## Crystals of space group I4/mmm that contain oxygen: calculated volume per atom, shortest interatomic distance and band gap

The following table gathers calculated values of the volume per atom, shortest interatomic distance and band gap for 6 crystals of space group I4/mmm that contain oxygen. All of them come from PBEsol calculations carried out in the unnamed plane-wave code. As a rule, the band gaps from PBEsol fall below those found in measurements.

```
crystal   volume per atom (Å³)  shortest distance (Å)  band gap (eV)
Ba4Sb2O                  34.95                   2.60            0.5
Sr4P2O                   25.60                   2.38            1.1
K2NiO2                   19.35                   1.68            0.7
SiO2                     17.61                   1.61            5.5
Sr3Zr2O7                 14.73                   2.06            3.2
Sr3Ti2O7                 12.72                   1.94            1.9
```

Crystals with a larger band gap mostly show a smaller volume per atom, even if a few do not follow this pattern. Compare SiO2 with Sr3Ti2O7. Although SiO2 has the larger band gap (5.5 eV versus 1.9 eV), its volume per atom of 17.61 Å³ is larger than that of Sr3Ti2O7, which is 12.72 Å³. Of the crystals in the table, SiO2 has the largest band gap, at 5.5 eV, and Ba4Sb2O the smallest, at 0.5 eV.